The table lists the density and mean nearest-neighbour distance of 9 crystals of space group Fm-3m, calculated with PET-MAD-S 1.6 in UPET. The mean atomic mass is not a calculated result but follows from the formula.

| crystal | mean atomic mass (u) | density (g/cm³) | mean nearest-neighbour distance (Å) |
|---|---|---|---|
| K2NiF6 | 27.9 | 3.2 | 2.02 |
| CaZrF6 | 30.7 | 2.6 | 2.05 |
| ZrTiGe2O6 | 38.0 | 5.0 | 2.12 |
| K2TaCl6 | 52.4 | 3.2 | 2.65 |
| Ba2ZrHfO6 | 64.0 | 7.2 | 2.26 |
| PbF3 | 66.0 | 4.8 | 2.12 |
| Cs2NaLuCl6 | 67.6 | 3.7 | 2.83 |
| TaAuPb2O6 | 88.8 | 10.6 | 2.17 |
| Ag3Sn | 110.6 | 9.7 | 2.91 |

In most cases, a crystal with a higher mean atomic mass also has a larger mean nearest-neighbour distance. Compare PbF3 and K2TaCl6: the mean atomic mass of PbF3 is higher (66.0 u against 52.4 u), but its mean nearest-neighbour distance is smaller (2.12 Å against 2.65 Å). Ag3Sn tops the table in mean nearest-neighbour distance with 2.91 Å, while K2NiF6 is at the bottom with 2.02 Å.